Films that contain palladium: calculated work function and density of states near the Fermi level

Listed below are 13 films that contain palladium together with their work function and density of states near the Fermi level. These values were obtained from PBE calculations in VASP 6.6.1.

```
crystal            crystal structure                     film  work function (eV)  DOS within 0.2 eV of the Fermi level (states/eV per atom)
Au2Pd(001)                         –  12 Å, Au at the surface                5.13                                                       0.43
Pd2Ir2SiGe(11-20)               P3m1                    6.2 Å                4.77                                                       0.52
Cu5Pd(100)                      C2/m                   12.7 Å                4.76                                                       0.36
CoPdAs(010)                     Pnma                    5.5 Å                4.64                                                       0.77
MnZnPd2(110)                    Pmmm                    4.5 Å                4.45                                                       0.43
CuAuPd(001)                        –  12 Å, Cu at the surface                4.42                                                       0.40
AuPdSn2(11-20)                     –   8 Å, Sn at the surface                4.41                                                       0.64
PdPtSn8(100)                    C222                   13.1 Å                4.18                                                       0.52
AuPdSn8(010)                    C222                   17.6 Å                3.99                                                       0.47
PdPb2(101)                    I4/mcm                   11.3 Å                3.98                                                       0.52
HfPdBi(110)                     I4mm                    7.2 Å                3.90                                                       0.98
Mg4ZnPd(100)                    C2/m                   15.1 Å                3.25                                                       0.31
LiAuPd(001)                        –  12 Å, Li at the surface                2.71                                                       0.33
```

Within this set of crystals, the density of states near the Fermi level shows no evident dependence on the work function. The density of states near the Fermi level ranges from 0.31 states/eV per atom for Mg4ZnPd(100) to 0.98 states/eV per atom for HfPdBi(110).